Computed density of states near the Fermi level and maximum atomic spin moment of selected crystals that contain vanadium

This table lists the density of states near the Fermi level and maximum atomic spin moment of 9 crystals that contain vanadium, calculated with PBEsol in SIESTA 5.4.2. All calculations start from structures previously relaxed with PBE+D3(BJ).

| crystal | DOS within 0.2 eV of the Fermi level (states/eV per atom) | max. spin moment of an atom (μB) |
|---|---|---|
| VMoS4 (P-6m2) | 0.3 | 0.7 |
| VWS4 (P-6m2) | 0.4 | 0.4 |
| V2Se3S (P3m1) | 0.4 | 0.9 |
| ZrHfVTe6 (P3m1) | 0.5 | 1.6 |
| VSnSe4 (P2/m) | 0.6 | 1.0 |
| VSn2Se4S2 (C2/m) | 0.6 | 1.3 |
| VSe2 (CdI2 type) | 0.6 | 0.6 |
| VSnTe4 (P3m1) | 0.7 | 1.7 |
| VClO (Pmmn) | 0.8 | 1.9 |

Within the table, the maximum atomic spin moment is largest for VClO, at 1.9 μB, and smallest for VWS4, at 0.4 μB. Across the table, the density of states near the Fermi level mostly rises with the maximum atomic spin moment, though not in every case. V2Se3S and VSe2 run against the tendency: with a maximum atomic spin moment of 0.9 μB against 0.6 μB, V2Se3S has the larger maximum atomic spin moment, whereas its density of states near the Fermi level, 0.4 states/eV per atom against 0.6 states/eV per atom, is lower. ZrHfVTe6 and VSnSe4 also do not follow the tendency. The maximum atomic spin moment of ZrHfVTe6 is 1.6 μB and that of VSnSe4 is 1.0 μB, so ZrHfVTe6 has the larger maximum atomic spin moment. Its density of states near the Fermi level, however, is 0.5 states/eV per atom, which is lower than the 0.6 states/eV per atom of VSnSe4. Of the crystals listed, 4 contain sulfur. Their mean maximum atomic spin moment is 0.8 μB, against 1.4 μB for the remainder.